For 7 point defects in crystals that contain silicon, we calculated distance to the site's neighbours and change in volume per atom with PBEsol in GPAW. The results are in the table.

| crystal | crystal structure | defect | mean distance to neighbours (Å) | change in volume (%) |
|---|---|---|---|---|
| FeSi | P2_13 | 6.25% P | 2.54 | -0.20 |
| Ni7Si4 | P-6m2 | 25% Ga | 2.48 | 2.44 |
| Si5Ge7 | P3m1 | 20% P | 2.39 | -0.03 |
| Si3C | P-4m2 | 8.33% P, +1.2% biaxial strain in the (001) plane | 2.29 | -1.27 |
| Si8Ge3C5 | P-4 | N-doped, cell of 32 atoms | 2.04 | -0.34 |
| SiGe | zinc blende | 3.7% C | 2.03 | -2.40 |
| BeSiP2 | R3m | 14.3% B | 2.02 | -3.10 |

The distance to the site's neighbours and the change in volume per atom mostly go together: a larger distance to the site's neighbours usually means a larger change in volume per atom. The trend fails for FeSi with 6.25% P and Ni7Si4 with 25% Ga. FeSi with 6.25% P has the larger distance to the site's neighbours of the two, 2.54 Å against 2.48 Å. Still, its change in volume per atom is smaller, at -0.20 % against 2.44 %. The distance to the site's neighbours of N-doped Si8Ge3C5 is 2.04 Å, close to the 2.02 Å of BeSiP2 with 14.3% B. Yet the change in volume per atom is -0.34 % for N-doped Si8Ge3C5 and -3.10 % for BeSiP2 with 14.3% B. The change in volume per atom is largest for Ni7Si4 with 25% Ga, with 2.44 %, and smallest for BeSiP2 with 14.3% B, with -3.10 %.